## Calculated maximum shift of a host atom, outward shift of the neighbours and defect formation energy for point defects in crystals that contain yttrium

Listed below are the maximum shift of a host atom, outward shift of the neighbours and defect formation energy of 14 point defects in crystals that contain yttrium, as calculated with PBE in VASP 6.6.1.

| crystal | crystal structure | defect | max. shift of a host atom (Å) | mean outward shift of neighbours (Å) | defect formation energy (eV) |
|---|---|---|---|---|---|
| YZnAsO | P4/nmm | O vacancy, cell of 31 atoms | 0.05 | 0.04 | 6.137 |
| La2LuY3O9 | Cm | Lu-on-Y antisite (site 3 of 3), cell of 30 atoms | 0.05 | -0.02 | 0.202 |
| YPtBi | half-Heusler | Bi vacancy, cell of 23 atoms | 0.09 | 0.09 | 3.008 |
| LaYAl2O6 | R32 | Y-on-La antisite, cell of 40 atoms | 0.10 | -0.10 | 0.022 |
| YSc6InN8 | Cmmm | N vacancy (next to 2 In and 4 Sc), cell of 31 atoms | 0.13 | 0.04 | 2.055 |
| Y2Se3 | – | Y vacancy, sheet, cell of 34 atoms | 0.14 | -0.04 | 7.554 |
| Li6LaYBi4 | P2/m | Y-on-Li antisite (site 3 of 4), cell of 24 atoms | 0.19 | 0.05 | 0.303 |
| Y2ScAlN4 | P2/m | Al vacancy, cell of 31 atoms | 0.20 | 0.19 | 6.994 |
| LaYO3 | Cm | O vacancy (site 1 of 9), cell of 29 atoms | 0.21 | 0.12 | 6.263 |
| YNbO4 | P2_1 | Nb-on-Y antisite, cell of 24 atoms | 0.28 | -0.18 | 3.970 |
| LaYTa2O8 | P2 | O vacancy (site 2 of 4), cell of 23 atoms | 0.30 | -0.16 | 6.504 |
| YTaO4 | P2/c | Ta vacancy, cell of 23 atoms | 0.34 | 0.19 | 17.034 |
| YAl3Ga2N6 | Cm | Al vacancy (site 3 of 3), cell of 35 atoms | 0.40 | 0.30 | 8.415 |
| LiYO2 | P2_1/c | Li-on-Y antisite, cell of 32 atoms | 0.49 | 0.12 | 8.415 |

Crystals with a larger maximum shift of a host atom mostly have a higher defect formation energy as well. An exception: the Y-on-Li antisite in Li6LaYBi4 has a maximum shift of a host atom of 0.19 Å and the O vacancy in YZnAsO one of 0.05 Å, so the maximum shift of a host atom of the Y-on-Li antisite in Li6LaYBi4 is larger. Even so, the defect formation energy of the Y-on-Li antisite in Li6LaYBi4 (0.303 eV) is lower than that of the O vacancy in YZnAsO (6.137 eV). All defects here are neutral. Their energies refer to atoms exchanged with the pure elements.